Table of Young's modulus and lattice parameter a for crystals of space group Pm-3n

Listed below are the Young's modulus and lattice parameter a of 15 crystals of space group Pm-3n, each computed at the PET-OMAD-S level with UPET.

| crystal | Young's modulus (GPa) | a (Å) |
|---|---|---|
| V3Si | 224.10 | 4.6437 |
| V3Pt | 259.82 | 4.7527 |
| V3Au | 187.22 | 4.8055 |
| Mo3Si | 346.52 | 4.8599 |
| GaRe3 | 215.70 | 4.8623 |
| V3Sb | 219.05 | 4.8710 |
| W | 349.36 | 5.0336 |
| Nb3Rh | 193.27 | 5.1102 |
| Nb3Pt | 200.91 | 5.1320 |
| Nb3Au | 150.04 | 5.1745 |
| Ta3Au | 182.44 | 5.1761 |
| MgNb3 | 61.86 | 5.2170 |
| Ta3Pb | 117.46 | 5.3034 |
| Zr3Al | 101.64 | 5.4778 |
| MgO | 84.47 | 5.5952 |

The highest Young's modulus in the set belonged to W, at 349.36 GPa, while MgNb3 had the lowest Young's modulus, at 61.86 GPa. On the whole, the Young's modulus and the lattice parameter a moved in opposite directions: crystals whose Young's modulus was higher mostly had a smaller lattice parameter a.

For W and V3Au, the relation was reversed: W had the higher Young's modulus (349.36 GPa, compared with 187.22 GPa), yet its lattice parameter a (5.0336 Å) was larger than that of V3Au (4.8055 Å). An additional deviation was observed between Mo3Si and V3Si. Compared with V3Si, Mo3Si showed a higher Young's modulus (346.52 GPa against 224.10 GPa), while its lattice parameter a was larger (4.8599 Å against 4.6437 Å).